Log entry: surface energy and mean nearest-neighbour distance of films that contain niobium

Here are surface energy and mean nearest-neighbour distance for 6 films that contain niobium. All values come from SevenNet-l3i5 calculations run in SevenNet 0.13.0.

| crystal | crystal structure | film | surface energy (J/m²) | mean nearest-neighbour distance (Å) |
|---|---|---|---|---|
| Nb3CN2(11-20) | P-6m2 | 7.5 Å | 2.576 | 2.149 |
| NbV(010) | Cmmm | 13.9 Å | 1.710 | 2.636 |
| TiNbRu2(110) | Heusler | 8.9 Å | 1.562 | 2.618 |
| NbAlO4(010) | P2_12_12 | 7.4 Å | 1.066 | 1.878 |
| YNbO4(010) | C2/c | 5.5 Å | 0.965 | 1.938 |
| TaNbO5(010) | Cm | 3.8 Å | 0.549 | 1.864 |

Surface energy and mean nearest-neighbour distance tend to go up together here: where the surface energy is higher, the mean nearest-neighbour distance is mostly larger as well. Not every pair follows it. For Nb3CN2(11-20) the surface energy is 2.576 J/m² and for NbV(010) it is 1.710 J/m², but the mean nearest-neighbour distance of Nb3CN2(11-20) (2.149 Å) is smaller than that of NbV(010) (2.636 Å). The mean nearest-neighbour distance runs from 1.864 Å for TaNbO5(010) up to 2.636 Å for NbV(010).